Table of density of states near the Fermi level and mean nearest-neighbour distance, calculated with PBE in the unnamed code, covering 8 crystals that contain tin. Mean atomic masses were taken from the formulae and are not outputs of the runs. Not all of these crystals need be possible to make. The calculations do not settle that, and some exist only on paper.

| crystal | structure | DOS within 0.2 eV of the Fermi level (states/eV per atom) | mean atomic mass (u) | mean nearest-neighbour distance (Å) |
|---|---|---|---|---|
| Ni2CuAuSn2 | P-3m1 | 0.332 | 102.55 | 2.639 |
| SnSO | P4/nmm | 0.505 | 55.59 | 2.410 |
| AuSn | NiAs type | 0.334 | 157.84 | 2.872 |
| ZrSi2SnC2 | Imm2 | 0.519 | 48.35 | 2.089 |
| Pd3GeSn2 | R-3m | 0.407 | 104.88 | 2.695 |
| SiSn3 | R3m | 0.084 | 96.05 | 2.694 |
| Ge2Sn2TeO | P4mm | 0.558 | 87.71 | 2.743 |
| MgCd2SnO4 | P3m1 | 0.071 | 53.98 | 2.154 |

- Most crystals with a higher mean atomic mass have a larger mean nearest-neighbour distance too, but the trend is not strict.
- Against the trend, Ni2CuAuSn2 has a mean nearest-neighbour distance of 2.639 Å, smaller than the 2.743 Å of Ge2Sn2TeO, even though its mean atomic mass of 102.55 u is higher than the 87.71 u of Ge2Sn2TeO.
- AuSn has the largest mean nearest-neighbour distance, at 2.872 Å. ZrSi2SnC2 has the smallest, at 2.089 Å.